## A table of mean nearest-neighbour distance and surface energy for films that contain aluminium

This table lists the mean nearest-neighbour distance and surface energy of 15 films that contain aluminium. All values were calculated with PET-OMat-S in UPET.

```
crystal	crystal structure	film	mean nearest-neighbour distance (Å)	surface energy (J/m²)
Sc3AlN4(100)	I4/mmm	11.0 Å	2.12	1.048
SrAl4(100)	I4/mmm	11.0 Å	2.80	0.746
Al2Ga3As3P2(11-20)	R3m	8.0 Å	2.41	0.653
AlGaAu(110)	half-Heusler	4.3 Å	2.59	0.824
AlAs(11-20)	NiAs type	3.7 Å	2.60	0.111
Al3CoCuRu(010)	Amm2	6.2 Å	2.50	1.691
Al2In3SbAs4(11-20)	R3m	8.6 Å	2.57	0.422
Li4AlCu2Ag(11-20)	R-3m	10.6 Å	2.52	0.676
GaAlN2(100)	P-4m2	14.1 Å	1.90	1.983
Al4Co3(010)	Cm	4.1 Å	2.35	1.971
AlAg3(100)	Pmmn	9.2 Å	2.84	0.810
TiAl2CoPt2(010)	Amm2	5.8 Å	2.49	1.781
InAlSb2(010)	Cm	5.7 Å	2.91	0.134
AlCo2(11-20)	P-3m1	7.9 Å	2.41	2.080
AlInAs2(11-20)	R3m	8.4 Å	2.51	0.519
```

In this set, AlCo2(11-20) has the highest surface energy: 2.080 J/m². AlAs(11-20) lies at the other end, with 0.111 J/m². A rough rule holds in this set. A higher surface energy tends to come with a smaller mean nearest-neighbour distance. Treat it as a tendency only. The trend does not hold for every pair. Compare AlGaAu(110) with Al2Ga3As3P2(11-20). The surface energy of AlGaAu(110) is 0.824 J/m², that of Al2Ga3As3P2(11-20) is 0.653 J/m². But the mean nearest-neighbour distance of AlGaAu(110) is larger, at 2.59 Å against 2.41 Å. The mean surface energy is 1.881 J/m² for the 4 crystals that contain cobalt. It is 0.721 J/m² for the others in the table.